The table lists the density of states near the Fermi level and work function of 9 films with (11-20) faces, calculated with vdW-DF-cx in SIESTA. Structures were not relaxed with the method used here but earlier, with PBEsol.

```
crystal           crystal structure   film  DOS within 0.2 eV of the Fermi level (states/eV per atom)  work function (eV)
ZrHfN2(11-20)                 P-6m2  9.4 Å                                                       0.50               3.276
Al3Ni(11-20)                   R-3m  4.2 Å                                                       0.64               4.224
TiNbCN(11-20)                  P3m1  5.9 Å                                                       0.51               3.403
TiNiSi4(11-20)                 R-3m  7.3 Å                                                       0.47               4.467
TiNb4AlC2(11-20)              P-6m2  7.7 Å                                                       0.76               3.190
HfWN2(11-20)                  P-6m2  7.3 Å                                                       0.56               3.942
ZrTiN2(11-20)                 P-6m2  4.6 Å                                                       0.66               3.012
Ti2SeS(11-20)                 P-6m2  9.8 Å                                                       0.79               3.590
CoRh(11-20)                 WC type  7.9 Å                                                       1.69               4.232
```

CoRh(11-20) has the highest density of states near the Fermi level in the table, 1.69 states/eV per atom, and TiNiSi4(11-20) the lowest, 0.47 states/eV per atom. The work function and the density of states near the Fermi level show no clear relation in this table. Al3Ni(11-20) and CoRh(11-20) have nearly the same work function (4.224 eV and 4.232 eV), but clearly different values of density of states near the Fermi level: 0.64 states/eV per atom and 1.69 states/eV per atom.